# Calculated density of states near the Fermi level, volume per atom, formation energy and maximum zone-centre phonon frequency without LO shift of crystals that contain silicon

The density of states near the Fermi level, volume per atom, formation energy and maximum zone-centre phonon frequency without LO shift of 7 crystals that contain silicon are shown below. They were computed with SIESTA 5.4.2 at the PBE level.

```
crystal,structure,DOS within 0.2 eV of the Fermi level (states/eV per atom),volume per atom (Å³),formation energy (eV/atom),"max. phonon at Γ, no LO shift (cm⁻¹)"
HgRu2Si,P4/mmm,1.111,15.07,-0.22,322.9
FeSiAs,half-Heusler,0.778,14.57,0.02,258.3
IrRuSi2,P4/mmm,0.675,13.22,-0.48,413.8
TiNbSi4,Amm2,0.436,14.76,-0.49,447.3
Si2Bi2O,I4/mmm,0.361,31.19,-0.23,891.8
CaAlSi,P-6m2,0.347,22.39,-0.42,448.5
MnAuSi,half-Heusler,0.219,18.17,0.08,225.5
```

Most crystals with a higher maximum zone-centre phonon frequency without LO shift show a lower formation energy. The tendency does not hold for Si2Bi2O and IrRuSi2. The maximum zone-centre phonon frequency without LO shift of Si2Bi2O is higher: 891.8 cm⁻¹ against 413.8 cm⁻¹. But its formation energy is higher: -0.23 eV/atom against -0.48 eV/atom. The maximum zone-centre phonon frequency without LO shift ranges from 225.5 cm⁻¹ for MnAuSi to 891.8 cm⁻¹ for Si2Bi2O.